Below are the electron affinity and ionisation energy for 10 films that contain copper. All values were calculated with PBE using CP2K 2026.2. The crystal structures were relaxed beforehand with PBEsol, a different method from the one used for these values.

| crystal | crystal structure | film | electron affinity (eV) | ionisation energy (eV) |
|---|---|---|---|---|
| CuP2(001) | P2_1/c | 13.7 Å | 5.23 | 5.34 |
| Cu2SnS3(010) | Cc | 5.7 Å | 4.93 | 4.96 |
| Cu2O(111) | Pn-3m | 9.8 Å | 4.34 | 4.89 |
| Hf2CoCuGe2(11-20) | R3m | 8.2 Å | 4.11 | 4.15 |
| CuBS2(110) | I-42d | 7.0 Å | 3.91 | 5.35 |
| YIn2Cu3O6(010) | C2/m | 10.1 Å | 3.83 | 4.61 |
| CaCuP(11-20) | P6_3/mmc | 6.0 Å | 3.63 | 4.16 |
| SrCuSb(11-20) | P6_3/mmc | 8.9 Å | 2.85 | 3.64 |
| Sr2CuO3(010) | Immm | 7.8 Å | 2.84 | 3.61 |
| CuScO2(11-20) | P6_3/mmc | 4.8 Å | 2.11 | 4.15 |

The ionisation energy ranges from 3.61 eV for Sr2CuO3(010) to 5.35 eV for CuBS2(110). A higher ionisation energy mostly goes with a larger electron affinity in this table. Against this tendency, CuBS2(110) has a higher ionisation energy than Cu2SnS3(010) (5.35 eV against 4.96 eV) and still a smaller electron affinity (3.91 eV against 4.93 eV). Likewise, YIn2Cu3O6(010) does not fit the pattern when set beside Hf2CoCuGe2(11-20). Its ionisation energy is higher (4.61 eV against 4.15 eV), yet the electron affinity of YIn2Cu3O6(010) is smaller than that of Hf2CoCuGe2(11-20), 3.83 eV against 4.11 eV. Take CuP2(001) (ionisation energy 5.34 eV, electron affinity 5.23 eV) and CuBS2(110) (ionisation energy 5.35 eV, electron affinity 3.91 eV): nearly the same ionisation energy, but clearly different electron affinity.